Below are the minimum direct gaps of 14 crystals of space group Pm, as calculated using HSE06@PBE in GPAW. Before these calculations, all structures had been relaxed using PBEsol. Unlike the other columns, the mean atomic mass is fixed by the formula and not calculated.

| crystal | mean atomic mass (u) | minimum direct gap (eV) |
|---|---|---|
| SiGe4SnN8 | 39.2 | 3.296 |
| Al4As3P | 45.5 | 2.380 |
| MgZnCd2S4 | 55.3 | 2.755 |
| LiNbAlSbO6 | 34.5 | 4.607 |
| Ga5InAs3P3 | 65.1 | 1.630 |
| MgCd3Te2Se2 | 96.8 | 1.235 |
| Sr2SeSO6 | 38.2 | 5.226 |
| Hf3Ge3N8 | 61.8 | 2.628 |
| GaAl3N4 | 25.8 | 4.872 |
| CaZn2CdO4 | 43.4 | 2.595 |
| Y2Tl2S3O | 87.3 | 2.520 |
| ZnCd3S4 | 66.4 | 2.191 |
| La2LuAlO6 | 57.6 | 5.165 |
| MgZn7O8 | 38.1 | 2.819 |

Crystals whose mean atomic mass is higher mostly show a smaller minimum direct gap. This does not hold for every pair. La2LuAlO6 has the higher mean atomic mass (57.6 u against 38.1 u for MgZn7O8), yet its minimum direct gap is larger: 5.165 eV against 2.819 eV. Sr2SeSO6 and MgZn7O8 are almost level on mean atomic mass, at 38.2 u and 38.1 u, yet the minimum direct gap is 5.226 eV for the one and 2.819 eV for the other. The largest minimum direct gap belongs to Sr2SeSO6 (5.226 eV) and the smallest to MgCd3Te2Se2 (1.235 eV).

Whether each of these crystals can actually be prepared is not shown by such calculations, and some of them are purely hypothetical.